### Crystals that contain germanium, calculated elastic constant C33 and Debye temperature

Set: 18 crystals that contain germanium. Quantities: elastic constant C33 and Debye temperature. Source: r2SCAN calculations in VASP. The mean atomic mass was not computed in these runs. It is set by the composition.

```
crystal             mean atomic mass (u)  C33 (GPa)  elastic Debye temperature (K)
In4GeSb2Te (I-42m)                112.88         63                          202.4
CdGeAs2 (I-42d)                    83.72         81                          267.9
Ba6SiGeO2 (P4/mmm)                 95.67         84                          245.2
MgGeP2 (I-42d)                     39.72         88                          409.1
CaGe2 (R-3m)                       61.78         91                          343.7
Ge3Sn (P-4m2)                      84.15        103                          310.1
GeO2 (P3_221)                      34.88        114                          342.6
BeAg2GeS4 (I-42m)                  53.20        120                          299.3
Si5GeSn2 (P-42m)                   56.31        129                          415.9
GeSnTe2 (P4/mmm)                  111.63        142                          252.0
SiGe (I-4m2)                       50.36        149                          474.9
GeSnS2 (P4/mmm)                    63.86        157                          320.7
YAgGe (P-62m)                      89.80        160                          337.6
CdGeN2 (I-42d)                     53.26        184                          465.0
Si2Ge (P3m1)                       42.93        195                          525.2
SiGe (P6_3mc)                      50.36        197                          476.2
MgGeN2 (R3m)                       31.24        327                          596.7
GeC (wurtzite)                     42.32        483                          752.3
```

The Debye temperature is highest for GeC and lowest for In4GeSb2Te. The two values are 752.3 K and 202.4 K. A higher Debye temperature usually goes with a lower mean atomic mass in this table. The trend fails for SiGe (I-4m2) against GeO2. Debye temperature: 474.9 K and 342.6 K. Mean atomic mass: 50.36 u and 34.88 u. The mean atomic mass of SiGe (I-4m2) is higher despite the higher Debye temperature. Likewise, SiGe (P6_3mc) does not follow the tendency when set against MgGeP2. Its Debye temperature is 476.2 K, while MgGeP2 has 409.1 K. So SiGe (P6_3mc) has the higher Debye temperature. Its mean atomic mass of 50.36 u is still higher than the 39.72 u of MgGeP2. GeO2 and YAgGe have nearly the same Debye temperature, 342.6 K and 337.6 K. Their mean atomic mass differs clearly: 34.88 u against 89.80 u. Whether each crystal can be made is not known from these calculations. Some are paper structures only.